The table below lists the density of states near the Fermi level, volume per atom and density of 13 crystals of two elements, all calculated with HSE12s in the unnamed code.

```json
[
  {"crystal": "Mg2Ge3 (C2/m)", "DOS within 0.2 eV of the Fermi level (states/eV per atom)": 0.312, "volume per atom (Å³)": 19.43, "density (g/cm³)": 4.56},
  {"crystal": "Al2Ge3 (Fmmm)", "DOS within 0.2 eV of the Fermi level (states/eV per atom)": 0.372, "volume per atom (Å³)": 17.69, "density (g/cm³)": 5.10},
  {"crystal": "Zn2Ge3 (C2/m)", "DOS within 0.2 eV of the Fermi level (states/eV per atom)": 0.325, "volume per atom (Å³)": 18.00, "density (g/cm³)": 6.43},
  {"crystal": "Cd2Ge3 (C2/m)", "DOS within 0.2 eV of the Fermi level (states/eV per atom)": 0.394, "volume per atom (Å³)": 21.10, "density (g/cm³)": 6.97},
  {"crystal": "NbMo (CsCl type)", "DOS within 0.2 eV of the Fermi level (states/eV per atom)": 0.521, "volume per atom (Å³)": 16.39, "density (g/cm³)": 9.57},
  {"crystal": "TaMo (CsCl type)", "DOS within 0.2 eV of the Fermi level (states/eV per atom)": 0.611, "volume per atom (Å³)": 16.47, "density (g/cm³)": 13.96},
  {"crystal": "TaNi (P4/nmm)", "DOS within 0.2 eV of the Fermi level (states/eV per atom)": 0.429, "volume per atom (Å³)": 14.15, "density (g/cm³)": 14.06},
  {"crystal": "Pd3Pt (Cu3Au type)", "DOS within 0.2 eV of the Fermi level (states/eV per atom)": 1.221, "volume per atom (Å³)": 14.86, "density (g/cm³)": 14.37},
  {"crystal": "TaPd (P4/nmm)", "DOS within 0.2 eV of the Fermi level (states/eV per atom)": 0.385, "volume per atom (Å³)": 16.30, "density (g/cm³)": 14.64},
  {"crystal": "TaRh (P4/nmm)", "DOS within 0.2 eV of the Fermi level (states/eV per atom)": 0.578, "volume per atom (Å³)": 15.89, "density (g/cm³)": 14.84},
  {"crystal": "WMo (CsCl type)", "DOS within 0.2 eV of the Fermi level (states/eV per atom)": 0.417, "volume per atom (Å³)": 15.54, "density (g/cm³)": 14.94},
  {"crystal": "PtRh3 (Cu3Au type)", "DOS within 0.2 eV of the Fermi level (states/eV per atom)": 0.944, "volume per atom (Å³)": 13.79, "density (g/cm³)": 15.17},
  {"crystal": "TaPt (P4/nmm)", "DOS within 0.2 eV of the Fermi level (states/eV per atom)": 0.335, "volume per atom (Å³)": 16.57, "density (g/cm³)": 18.84}
]
```

There is a general tendency for a larger volume per atom to come with a lower density, with some exceptions. An exception to this trend shows up with TaPt and TaNi. Although TaPt has the larger volume per atom of the two (16.57 Å³ against 14.15 Å³), its density is higher, at 18.84 g/cm³ against 14.06 g/cm³.

For TaPt the volume per atom is larger than for TaNi, yet the density is higher. Heavier atoms explain this: 188.01 u on average for TaPt against 119.82 u for TaNi. Close in volume per atom (16.39 Å³ and 16.57 Å³), NbMo and TaPt still end up well apart in density (9.57 g/cm³ and 18.84 g/cm³).